We start with 10 crystals that contain germanium. Their shear modulus, minimum optical phonon frequency and formation energy were calculated with SevenNet-0+D3(BJ) in SevenNet 0.13.0, and the table shows the results. Do not mistake the mean atomic mass for a computed property, because it comes straight from the formula of each crystal.

\begin{tabular}{lrrrr}
\hline
crystal & shear modulus (GPa) & min. optical phonon at Γ (cm⁻¹) & mean atomic mass (u) & formation energy (eV/atom) \\
\hline
GeSn2Se6 (P-31m) & 11 & 39.5 & 87.10 & -0.36 \\
Si3Ge3As2P4 (Cm) & 15 & 54.7 & 47.99 & -0.07 \\
ZrSi2GeO8 (Cmm2) & 122 & 80.1 & 29.00 & -2.53 \\
Hf2SiGeO8 (Imm2) & 94 & 83.9 & 48.81 & -2.83 \\
ZrGeO4 (Pmn2\_1) & 92 & 97.2 & 37.98 & -2.52 \\
SiGeSn2O8 (Pm) & 104 & 115.1 & 38.84 & -1.94 \\
ZrHfTiGeO8 (I-4) & 55 & 122.6 & 43.18 & -3.01 \\
HfGeO4 (Cmmm) & 108 & 129.3 & 52.52 & -2.64 \\
Si2GeSnO8 (Cmm2) & 131 & 156.7 & 31.29 & -2.19 \\
TiNiGe (half-Heusler) & 34 & 199.8 & 59.73 & -0.69 \\
\hline
\end{tabular}

Si2GeSnO8 stands out with the highest shear modulus in the table (131 GPa), while the lowest shear modulus belongs to GeSn2Se6 (11 GPa). The shear modulus runs against the mean atomic mass here. In most pairs of crystals, the one with the higher mean atomic mass has the lower shear modulus. HfGeO4 and ZrGeO4 are an example that does not fit. Although the mean atomic mass of HfGeO4 is higher (52.52 u, versus 37.98 u for ZrGeO4), its shear modulus is higher (108 GPa, versus 92 GPa). Hf2SiGeO8 and ZrHfTiGeO8 likewise do not follow this pattern. With 48.81 u, Hf2SiGeO8 has a higher mean atomic mass than ZrHfTiGeO8, which has 43.18 u, but the shear modulus of Hf2SiGeO8 (94 GPa) is higher than that of ZrHfTiGeO8 (55 GPa). Si3Ge3As2P4 and Hf2SiGeO8 have nearly the same mean atomic mass, 47.99 u and 48.81 u, but clearly different values of shear modulus: 15 GPa and 94 GPa.